Crystals of space group Cmc2_1 that contain oxygen compared by density and volume per atom

For 7 crystals of space group Cmc2_1 that contain oxygen, we calculated density and volume per atom with SevenNet-0+D3(BJ), using SevenNet 0.13.0. The results are given in the following table. Unlike the other columns, the mean atomic mass is taken from the formula and not from the calculations.

```
crystal	density (g/cm³)	volume per atom (Å³)	mean atomic mass (u)
Li2SiO3	2.55	9.765	14.99
Si2N2O	2.79	11.909	20.04
AlHO2	3.14	7.926	15.00
Li2GeO3	3.49	10.681	22.42
Li2SnO3	4.17	11.996	30.10
Ge2N2O	4.54	13.845	37.85
Zn2CdO3	5.98	13.466	48.53
```

When the crystals are compared pairwise, the one with the larger volume per atom mostly has the higher mean atomic mass too. Against this trend, Li2SiO3 has a larger volume per atom than AlHO2 (9.765 Å³ versus 7.926 Å³), and still the mean atomic mass of Li2SiO3 is lower: 14.99 u against 15.00 u.